Crystals that contain oxygen: minimum direct gaps

For 13 crystals that contain oxygen, the table gives the minimum direct gaps as calculated with PBE in CP2K. The calculations start from crystal structures that r2SCAN has already relaxed. The mean atomic mass does not come from the calculations. It follows from the formula.

| crystal | structure | mean atomic mass (u) | minimum direct gap (eV) |
|---|---|---|---|
| SiO2 | Fd-3m | 20 | 5.5 |
| Al2Si2O7 | C2/c | 20 | 5.3 |
| NaAlSiO4 | P6_3 | 20 | 4.3 |
| ZrSi3O8 | P3 | 25 | 5.1 |
| MgZrAl2O6 | P4/mmm | 27 | 2.7 |
| Mg2ZnO3 | P-3m1 | 27 | 3.1 |
| Si2GeSnO8 | Pm | 31 | 2.3 |
| LaMgAlO4 | I4mm | 36 | 2.7 |
| TiRuO3 | R3c | 39 | 0.5 |
| GaInO3 | C2/m | 47 | 1.5 |
| BaNb2Al2Pb3O12 | I4mm | 60 | 1.1 |
| LuYTa2O8 | C2 | 63 | 4.2 |
| La2TiPbO6 | R-3 | 63 | 2.2 |

The minimum direct gap and the mean atomic mass mostly move in opposite directions in this table. The tendency fails for LuYTa2O8 against Si2GeSnO8: the minimum direct gap of LuYTa2O8 is larger (4.2 eV versus 2.3 eV), and still its mean atomic mass is higher (63 u versus 31 u).

Splitting the table, we find a mean minimum direct gap of 4.5 eV among the 5 crystals that contain silicon and 2.2 eV among the remaining ones. Of all entries, SiO2 shows the largest minimum direct gap (5.5 eV), while TiRuO3 shows the smallest minimum direct gap (0.5 eV).